Here we have 11 crystals that contain tin. Their formation energy, maximum zone-centre phonon frequency without LO shift and volume per atom were computed with MACE-MPA-0, using MACE.

| crystal | structure | formation energy (eV/atom) | max. phonon at Γ, no LO shift (cm⁻¹) | volume per atom (Å³) |
|---|---|---|---|---|
| Ag2AuSn | F-43m | -0.042 | 110 | 19.52 |
| CeTi2Sn2Sb | P4mm | -0.269 | 191 | 25.52 |
| Co3Ag3Sn2 | R3m | 0.250 | 200 | 16.40 |
| NdAu2Sn2 | I4/mmm | -0.484 | 202 | 24.65 |
| SnPbCl4 | R-3m | -1.195 | 203 | 28.81 |
| FeCoSn2 | P6/mmm | -0.069 | 233 | 17.38 |
| Mg3Zn2SnO6 | Cm | -2.054 | 545 | 13.40 |
| Si5Sn2C | Cmm2 | 0.283 | 547 | 20.74 |
| Ba4Sn5PbO15 | P4/mmm | -2.164 | 668 | 14.52 |
| LiLaSn2O6 | Pmm2 | -2.249 | 723 | 13.62 |
| ZrHfGeSnO6 | R3m | -2.620 | 741 | 15.01 |

For most of these crystals, a higher formation energy goes along with a lower maximum zone-centre phonon frequency without LO shift. The tendency does not hold for Si5Sn2C compared with CeTi2Sn2Sb. Although the formation energy of Si5Sn2C is higher, at 0.283 eV/atom against -0.269 eV/atom, its maximum zone-centre phonon frequency without LO shift of 547 cm⁻¹ is higher than the 191 cm⁻¹ of CeTi2Sn2Sb. The maximum zone-centre phonon frequency without LO shift runs from 110 cm⁻¹ for Ag2AuSn up to 741 cm⁻¹ for ZrHfGeSnO6.